Here we compare 7 crystals of space group Immm that contain oxygen. For each, the table gives the maximum zone-centre phonon frequency without LO shift, minimum optical phonon frequency and longitudinal speed of sound. These were calculated with rigid-ion Morse, using LAMMPS.

```
crystal	max. phonon at Γ, no LO shift (cm⁻¹)	min. optical phonon at Γ (cm⁻¹)	longitudinal speed of sound (km/s)
SiGe2SnO8	1001	-165.26	8.7
TiSi2GeO8	988	121.37	9.9
SiSn3O8	932	130.52	7.7
Mg4ZnO5	676	158.67	8.5
SrZn2O3	644	99.02	5.8
SrCa2O3	604	-129.49	5.4
BaSr4O5	458	79.27	4.8
```

The range of the longitudinal speed of sound runs from 4.8 km/s for BaSr4O5 to 9.9 km/s for TiSi2GeO8. Crystals with a higher maximum zone-centre phonon frequency without LO shift mostly have a higher longitudinal speed of sound as well. This is a tendency, not a strict rule. Compare SiGe2SnO8 with TiSi2GeO8. The maximum zone-centre phonon frequency without LO shift of SiGe2SnO8 is higher, 1001 cm⁻¹ against 988 cm⁻¹. But the longitudinal speed of sound of SiGe2SnO8 is lower, 8.7 km/s against 9.9 km/s.

A phonon frequency below zero appears in this table. This sign denotes an imaginary frequency. So the structure is not stable in this form.